Work function and density of states near the Fermi level of films with (101) faces

Below are 9 films with (101) faces. For each one the work function and density of states near the Fermi level were calculated with LDA, using VASP. The crystal structures were relaxed beforehand with r2SCAN.

| crystal | crystal structure | film | work function (eV) | DOS within 0.2 eV of the Fermi level (states/eV per atom) |
|---|---|---|---|---|
| Th2Al(101) | I4/mcm | 13.5 Å | 3.45 | 1.22 |
| CuO(101) | P4_2/mmc | 10.1 Å | 5.80 | 0.62 |
| Zr2Ir(101) | I4/mcm | 4.3 Å | 3.86 | 1.32 |
| Nb2Ni(101) | I4/mcm | 11.4 Å | 4.38 | 1.20 |
| Al2Cu(101) | I4/mcm | 3.8 Å | 4.64 | 0.53 |
| Zr2Fe(101) | I4/mcm | 8.3 Å | 3.90 | 1.28 |
| NiMo2(101) | I4/mcm | 9.2 Å | 4.86 | 1.24 |
| MnPt(101) | P4/mmm | 8.9 Å | 5.03 | 0.56 |
| KNi2Se2(101) | I4/mmm | 11.1 Å | 4.48 | 1.12 |

Of all the crystals, Zr2Ir(101) has the highest density of states near the Fermi level. It is 1.32 states/eV per atom. At the other end stands Al2Cu(101), with 0.53 states/eV per atom. Crystals with a larger work function mostly have a lower density of states near the Fermi level. Compare CuO(101) and Al2Cu(101). The work function is larger for CuO(101), 5.80 eV against 4.64 eV. Still, the density of states near the Fermi level of CuO(101) is higher, 0.62 states/eV per atom against 0.53 states/eV per atom.